Crystals that contain arsenic: bulk modulus, formation energy and estimated Vickers hardness

With PET-OMAD-S in UPET 0.3.1, the bulk modulus, formation energy and estimated Vickers hardness were calculated for 13 crystals that contain arsenic. The table collects the results.

```
crystal	structure	bulk modulus (GPa)	formation energy (eV/atom)	estimated Vickers hardness (GPa)
B5SbAsP3	R3m	141	-0.11	16
Ga2In2AsN3	R3m	112	-0.11	6
Al2AsP	Pmn2_1	75	-0.50	6
Al4As3P	P-43m	71	-0.46	6
Al5Ga2As6P	Cm	68	-0.41	6
Ga7Sb3AsP3	R3	62	-0.24	5
AlGa2As3	Cmc2_1	67	-0.35	5
Al3SbAs2	I-4m2	60	-0.30	5
Al3In2As5	R3m	61	-0.32	4
In5SbAsP3	R3m	55	-0.15	4
Ga2In4As3N3	P3m1	80	0.03	4
InAs	wurtzite	52	-0.19	4
Al2In2Sb3As	Amm2	50	-0.13	4
```

Crystals with a higher estimated Vickers hardness mostly have a higher bulk modulus as well, though the rule does not hold for every pair. For Ga7Sb3AsP3 and Ga2In4As3N3 the tendency is reversed: estimated Vickers hardness 5 GPa against 4 GPa, bulk modulus 62 GPa against 80 GPa, so Ga7Sb3AsP3 has the higher estimated Vickers hardness but the lower bulk modulus. Of all entries, B5SbAsP3 has the highest bulk modulus (141 GPa) and Al2In2Sb3As the lowest (50 GPa).